Density, formation energy and mean nearest-neighbour distance of crystals that contain germanium

The table below lists the density, formation energy and mean nearest-neighbour distance of 10 crystals that contain germanium, calculated with MACE-MPA-0 in MACE 0.3.16. The mean atomic mass is obtained from the formula of each compound and is therefore not an outcome of the calculations.

| crystal | structure | density (g/cm³) | formation energy (eV/atom) | mean atomic mass (u) | mean nearest-neighbour distance (Å) |
|---|---|---|---|---|---|
| LuTiGe | P4/nmm | 8.3 | -0.7160 | 98 | 2.800 |
| Li4Ge3SnN4O4 | P1 | 4.2 | -1.1924 | 30 | 1.855 |
| Cr3Ge | P6_3/mmc | 7.9 | 0.1170 | 57 | 2.444 |
| MnFeGe | P6_3/mmc | 8.1 | -0.1023 | 61 | 2.434 |
| Ca3GeS | Pm-3m | 2.6 | -0.9170 | 45 | 2.829 |
| Si11Ge2SnC2 | Cm | 3.3 | 0.2448 | 37 | 2.171 |
| GeCO4 | Cc | 3.1 | -1.3399 | 25 | 1.511 |
| ZrHf2GeO8 | C222 | 6.6 | -3.1343 | 54 | 1.998 |
| WMoSi2Ge2 | Aem2 | 9.2 | -0.2168 | 80 | 2.618 |
| InGe | I-4m2 | 6.7 | 0.1802 | 94 | 2.877 |

In general, the mean atomic mass is higher where the mean nearest-neighbour distance is larger. A counterexample is provided by Ca3GeS and MnFeGe. The former has the larger mean nearest-neighbour distance, 2.829 Å as opposed to 2.434 Å, but the lower mean atomic mass, 45 u as opposed to 61 u. Among the entries, InGe has the largest mean nearest-neighbour distance, at 2.877 Å, and GeCO4 has the smallest mean nearest-neighbour distance, at 1.511 Å. A similar mean nearest-neighbour distance does not imply a similar mean atomic mass. For Ca3GeS and InGe, the mean nearest-neighbour distance is 2.829 Å and 2.877 Å, respectively, while the mean atomic mass is 45 u and 94 u.